### Calculated ionisation energy, band gap and electron affinity for films that contain nitrogen

For 10 films that contain nitrogen, ionisation energy, band gap and electron affinity were calculated with LDA using GPAW. The results are listed below. Before the calculations, each structure was relaxed with r2SCAN.

| crystal | crystal structure | film | ionisation energy (eV) | band gap (eV) | electron affinity (eV) |
|---|---|---|---|---|---|
| Al2GaB3N6(10-10) | P31m | 12.8 Å | 5.267 | 2.575 | 2.69 |
| AlGa2B3N6(010) | Cm | 4.3 Å | 5.213 | 0.577 | 4.64 |
| Al5GaN6(10-10) | P31m | 14.1 Å | 6.100 | 3.007 | 3.09 |
| InN(10-10) | wurtzite | 9.2 Å | 5.453 | 0.325 | 5.13 |
| AlN(001) | rock salt | 18.2 Å | 5.006 | 3.451 | 1.56 |
| GaAlN2(11-20) | P3m1 | 6.3 Å | 6.128 | 2.265 | 3.86 |
| ScGaN2(11-20) | P3m1 | 6.7 Å | 4.735 | 1.952 | 2.78 |
| AlBN2(11-20) | P3m1 | 8.6 Å | 5.437 | 2.777 | 2.66 |
| Si3N4(0001) | P6_3/m | 4.4 Å | 6.080 | 1.300 | 4.78 |
| ZrBN2Cl(100) | I-4m2 | 7.8 Å | 6.696 | 2.293 | 4.40 |

- In most pairs of crystals, the one with the larger electron affinity has the smaller band gap.
- An exception: Al5GaN6(10-10) has an electron affinity of 3.09 eV against 2.69 eV for Al2GaB3N6(10-10), so the larger value, but a band gap of 3.007 eV against 2.575 eV, which is larger.
- The 6 entries that contain aluminium have an average electron affinity of 3.08 eV, compared with 4.27 eV for all other entries.
- The largest electron affinity in the table belongs to InN(10-10) at 5.13 eV, the smallest to AlN(001) at 1.56 eV.